Here are 8 films with (110) faces that contain nitrogen with their ionisation energy, band gap and electron affinity. Every value was computed with HSE06, and the runs were done in VASP 6.6.1. We took structures that had already been relaxed with r2SCAN.

| crystal | crystal structure | film | ionisation energy (eV) | band gap (eV) | electron affinity (eV) |
|---|---|---|---|---|---|
| AlN(110) | rock salt | 4.3 Å | 5.11 | 0.8 | 4.3 |
| GaN(110) | rock salt | 7.5 Å | 5.05 | 0.2 | 4.8 |
| Al7As5N2(110) | – | 14 Å, N at the surface | 5.05 | 0.6 | 4.5 |
| YScInN3(110) | I4mm | 9.4 Å | 4.24 | 1.8 | 2.4 |
| ScAlN2(110) | P4/mmm | 6.4 Å | 4.21 | 2.3 | 1.9 |
| ScN(110) | zinc blende | 10.3 Å | 4.18 | 2.4 | 1.8 |
| ScInN2(110) | P4/mmm | 6.8 Å | 4.13 | 0.6 | 3.6 |
| YN(110) | rock salt | 6.9 Å | 3.38 | 1.7 | 1.7 |

On the whole, the band gap and the electron affinity run against each other: where the band gap is larger, the electron affinity tends to be smaller. An exception to this trend shows up with ScAlN2(110) and YN(110). Although ScAlN2(110) has the larger band gap of the two (2.3 eV against 1.7 eV), its electron affinity is larger, at 1.9 eV against 1.7 eV. The 4 crystals that contain scandium have a mean band gap of 1.8 eV, compared with 0.8 eV for the rest.